The table below lists the calculated band gap and ionisation energy of 12 films that contain tellurium. All values were obtained with PBEsol in GPAW 26.7.0.

```
crystal            crystal structure    film  band gap (eV)  ionisation energy (eV)
Cd5Te4Se(010)                    R3m   6.8 Å           1.47                   5.313
HfPt2TeSe5(010)                   Cm   3.8 Å           0.52                   5.457
Zn2TeS(11-20)                   P3m1   8.1 Å           1.99                   5.503
LiBiTeSe(100)                 Pmn2_1   6.7 Å           0.63                   4.898
RbMo3Te3(0001)                P6_3/m   9.1 Å           0.22                   4.308
Mg2Zn3Te5(100)                  Imm2   4.4 Å           2.57                   5.587
CaTe(001)                  rock salt  12.6 Å           1.60                   4.699
MgCd2Te3(010)                   Imm2   6.9 Å           1.79                   5.568
Zn6TeSe3S2(100)                   C2   6.0 Å           1.65                   5.423
Ge2SnTe2Se(11-20)               P3m1   6.3 Å           0.34                   4.640
ZnSnTeC(11-20)                   R3m   7.6 Å           0.46                   4.841
NaInTeSe(100)                   C2/m   4.0 Å           2.12                   5.780
```

Crystals with a larger band gap tend to have a higher ionisation energy as well. An exception is CaTe(001): its band gap is larger than that of HfPt2TeSe5(010) (1.60 eV against 0.52 eV), yet its ionisation energy is lower (4.699 eV against 5.457 eV). Of all the entries, NaInTeSe(100) reaches the highest ionisation energy, 5.780 eV, whereas RbMo3Te3(0001) shows the lowest, 4.308 eV.